Films that contain copper: surface energy and mean nearest-neighbour distance

The table lists the surface energy and mean nearest-neighbour distance of 13 films that contain copper, which we calculate with SevenNet-0 in SevenNet 0.13.0.

```
crystal,crystal structure,film,surface energy (J/m²),mean nearest-neighbour distance (Å)
YCuO2(11-20),R-3m,5.3 Å,1.0,1.91
LiCuS(11-20),P6_3/mmc,9.7 Å,0.4,2.30
ZnCuSe2(11-20),R3m,4.0 Å,0.2,2.37
CoCu(11-20),WC type,6.1 Å,1.9,2.39
Al2NiCuPt(11-20),P3m1,8.1 Å,1.3,2.45
Al3Cu2(10-11),P-3m1,8.8 Å,0.8,2.47
Al4CuIr(100),I422,9.1 Å,1.2,2.49
CoCu3(111),Cu3Au type,4.1 Å,1.5,2.54
NiCu2Sn(010),P2_1/m,8.6 Å,0.9,2.57
CuI(10-10),wurtzite,14.5 Å,0.1,2.58
CuPt(10-10),R-3m,5.5 Å,1.8,2.59
Al3Cu(110),P4/mmm,7.9 Å,0.7,2.61
CuAgSn(001),I4/mmm,12.8 Å,0.3,2.76
```

Of all crystals listed, CoCu(11-20) shows the highest surface energy, at 1.9 J/m², while CuI(10-10) shows the lowest, at 0.1 J/m². No consistent trend links the surface energy to the mean nearest-neighbour distance among the crystals listed.